For 15 crystals that contain cobalt, the mean nearest-neighbour distance, density and formation energy were calculated with PET-OMat-S in UPET 0.3.1. The results are given in the following table.

| crystal | mean nearest-neighbour distance (Å) | density (g/cm³) | formation energy (eV/atom) |
|---|---|---|---|
| CoCu2Ag (Pmm2) | 2.57 | 9.23 | 0.27 |
| Co3RhRu (Cm) | 2.51 | 10.57 | 0.12 |
| CoRh (NiAs type) | 2.59 | 10.55 | 0.06 |
| FeCo3 (Pmmm) | 2.48 | 8.72 | 0.02 |
| CoNi3 (P6_3/mmc) | 2.48 | 9.02 | 0.01 |
| Fe15Co (Pm-3m) | 2.46 | 8.13 | -0.01 |
| FeCo (P2_1/m) | 2.43 | 8.37 | -0.01 |
| AlCo3 (P-3m1) | 2.48 | 7.32 | -0.06 |
| NbAl2Co8Ag (P3m1) | 2.46 | 8.08 | -0.09 |
| TaAl2Co (Fmmm) | 2.71 | 8.23 | -0.09 |
| Co2NiGe (Heusler) | 2.45 | 9.11 | -0.09 |
| Al5Co2 (C2/m) | 2.50 | 4.35 | -0.34 |
| CoNi2RuSi8 (Cm) | 2.34 | 5.09 | -0.38 |
| CoNi2Si6 (I4/mmm) | 2.32 | 4.88 | -0.41 |
| Co2Ni3Si10 (C2/m) | 2.32 | 4.89 | -0.42 |

- At 0.27 eV/atom, the formation energy of CoCu2Ag is the highest in this set. That of Co2Ni3Si10, at -0.42 eV/atom, is the lowest.
- In general, crystals with a higher formation energy also have a higher density, although the relation is not strict.
- The tendency is not followed by Fe15Co and Co2NiGe. Here Fe15Co has the higher formation energy, -0.01 eV/atom compared with -0.09 eV/atom, while its density of 8.13 g/cm³ is lower than the value of 9.11 g/cm³ for Co2NiGe.
- The 3 crystals that contain silicon have a mean formation energy of -0.40 eV/atom, compared with -0.02 eV/atom for the remaining crystals.